The following table gives minimum optical phonon frequency and elastic constant C11 for 17 crystals of space group P-4m2. These are calculated values, obtained with UPET 0.3.1 at the PET-MAD-S 1.6 level.

| crystal | min. optical phonon at Γ (cm⁻¹) | C11 (GPa) |
|---|---|---|
| MoSiC2 | 215.60 | 273 |
| NaTiCuN2 | 87.38 | 176 |
| InBAsP | 51.54 | 142 |
| Ge3C | 123.64 | 176 |
| InBN2 | 244.41 | 387 |
| CsTiCuN2 | 58.11 | 171 |
| Co2NF | 188.05 | 211 |
| Sr2CdSe2F2 | 60.78 | 106 |
| Hg4Te3S | 16.80 | 64 |
| ScAlAs2 | 72.47 | 99 |
| GaAlAs2 | 91.62 | 128 |
| Al4Bi3As | 47.37 | 92 |
| Sc3AgAs2Te2 | 15.56 | 37 |
| LuSbN2F2 | 93.31 | 241 |
| ZnPbP2 | 64.18 | 115 |
| GaBP2 | 186.07 | 234 |
| AlIn5As6 | 40.26 | 99 |

InBN2 shows the highest elastic constant C11 in the table, at 387 GPa, whilst Sc3AgAs2Te2 shows the lowest, at 37 GPa. There is a general tendency for the minimum optical phonon frequency to be higher where the elastic constant C11 is higher.

Compare InBAsP with ScAlAs2: elastic constant C11 142 GPa against 99 GPa, minimum optical phonon frequency 51.54 cm⁻¹ against 72.47 cm⁻¹. Here the higher elastic constant C11 comes with a lower minimum optical phonon frequency, contrary to the tendency. CsTiCuN2 and GaAlAs2 should be flagged as well. In spite of the higher elastic constant C11 of CsTiCuN2 (171 GPa, compared with 128 GPa for GaAlAs2), the minimum optical phonon frequency of CsTiCuN2 is lower, at 58.11 cm⁻¹ against 91.62 cm⁻¹. The 3 crystals that contain boron have a mean elastic constant C11 of 254 GPa, against 142 GPa for the remainder.